The surface energy and ionisation energy of films that contain silicon

Below, the surface energy and ionisation energy of 13 films that contain silicon are shown. These values were obtained from PBEsol calculations in SIESTA.

```json
[
  {"crystal": "Si2GeSnC2(11-20)", "crystal structure": "P3m1", "film": "7.0 Å", "surface energy (J/m²)": 1.1, "ionisation energy (eV)": 4.36},
  {"crystal": "Sr2Si(010)", "crystal structure": "Pnma", "film": "7.7 Å", "surface energy (J/m²)": 0.8, "ionisation energy (eV)": 2.15},
  {"crystal": "Y2Sc2Si3(11-20)", "crystal structure": "P-6m2", "film": "4.7 Å", "surface energy (J/m²)": 1.2, "ionisation energy (eV)": 2.93},
  {"crystal": "SiO2(001)", "crystal structure": "P4_32_12", "film": "8.8 Å", "surface energy (J/m²)": 2.1, "ionisation energy (eV)": 8.11},
  {"crystal": "Si3GeC2(100)", "crystal structure": "Imm2", "film": "9.6 Å", "surface energy (J/m²)": 1.6, "ionisation energy (eV)": 5.23},
  {"crystal": "Mg2SiO4(010)", "crystal structure": "Pbam", "film": "13.2 Å", "surface energy (J/m²)": 2.1, "ionisation energy (eV)": 5.75},
  {"crystal": "Si3C(11-20)", "crystal structure": "R3m", "film": "3.4 Å", "surface energy (J/m²)": 1.0, "ionisation energy (eV)": 4.98},
  {"crystal": "SiSnC2(11-20)", "crystal structure": "R3m", "film": "8.3 Å", "surface energy (J/m²)": 2.1, "ionisation energy (eV)": 4.69},
  {"crystal": "ZrSiO4(001)", "crystal structure": "I4_1/a", "film": "5.2 Å", "surface energy (J/m²)": 1.2, "ionisation energy (eV)": 7.36},
  {"crystal": "SiGeO4(001)", "crystal structure": "P2_1/c", "film": "7.0 Å", "surface energy (J/m²)": 1.9, "ionisation energy (eV)": 7.07},
  {"crystal": "Ge2SiN4(010)", "crystal structure": "P2_1/m", "film": "4.5 Å", "surface energy (J/m²)": 2.5, "ionisation energy (eV)": 5.92},
  {"crystal": "Ba2Si(111)", "crystal structure": "antifluorite", "film": "9.3 Å", "surface energy (J/m²)": 0.5, "ionisation energy (eV)": 1.01},
  {"crystal": "Si3N4(0001)", "crystal structure": "P6_3/m", "film": "7.3 Å", "surface energy (J/m²)": 3.0, "ionisation energy (eV)": 5.79}
]
```

When the crystals are compared, a higher ionisation energy is usually matched by a higher surface energy. ZrSiO4(001) is an exception. Its ionisation energy is higher than that of SiSnC2(11-20) (7.36 eV against 4.69 eV). Yet its surface energy, 1.2 J/m², is lower than that of SiSnC2(11-20), 2.1 J/m².

SiO2(001) and Si3N4(0001) form a further exception. Ionisation energy: 8.11 eV for SiO2(001), 5.79 eV for Si3N4(0001). So the higher ionisation energy belongs to SiO2(001). Surface energy: 2.1 J/m² for SiO2(001), 3.0 J/m² for Si3N4(0001). Against the tendency, the surface energy of SiO2(001) is lower. The crystals that contain oxygen number 4. A mean ionisation energy of 7.07 eV is found for them, against 4.12 eV for the rest. At the top of the range in ionisation energy stands SiO2(001), with 8.11 eV. At the bottom stands Ba2Si(111), with 1.01 eV.